This table contains calculated values of density and volume per atom for 9 crystals that contain tantalum. The calculations used PBEsol and were carried out in Quantum ESPRESSO 7.5.

```
crystal,density (g/cm³),volume per atom (Å³)
TaCu3Te4 (P-43m),7.28,25.1
Ta5Ge3 (I4/mcm),14.30,16.3
TaW2 (CdI2 type),18.77,16.2
TaVP2 (Pmm2),8.56,14.2
Ta3NbC2 (P3m1),13.36,13.7
TaWN2 (P3m1),13.36,12.2
ZrTaN2 (P-6),10.31,12.1
LiTa2AgO6 (R32),8.36,11.4
HfTa2N3 (P-6m2),14.70,11.0
```

No clear relation between volume per atom and density is seen in this table. The density of a crystal equals its mean atomic mass over its volume per atom. In units of u and Å³, a factor of 1.6605 converts this ratio to g/cm³.